Shear modulus, Debye temperature and band gap for a set of crystals of space group P-43m

This section reports shear modulus, Debye temperature and band gap of 8 crystals of space group P-43m, computed with r2SCAN in VASP.

| crystal | shear modulus (GPa) | elastic Debye temperature (K) | band gap (eV) |
|---|---|---|---|
| GaB3N4 | 246.14 | 1249 | 4.2 |
| Al4SbAs3 | 41.27 | 373 | 1.1 |
| Al4P3N | 63.20 | 634 | 0.9 |
| Al3GaSb4 | 32.65 | 288 | 0.7 |
| In4As3N | 29.32 | 256 | 0.0 |
| In4SbAs3 | 25.75 | 230 | 0.0 |
| Cu3PSe4 | 26.24 | 268 | 0.0 |
| Ge7C | 59.43 | 402 | 0.0 |

The 3 crystals that contain nitrogen have a mean band gap of 1.7 eV. For the others the mean is 0.4 eV. The band gap and the shear modulus broadly rise together: a larger band gap usually comes with a higher shear modulus. A counterexample is Al3GaSb4 against Ge7C: its band gap is larger (0.7 eV against 0.0 eV), but its shear modulus of 32.65 GPa is lower than the 59.43 GPa of Ge7C.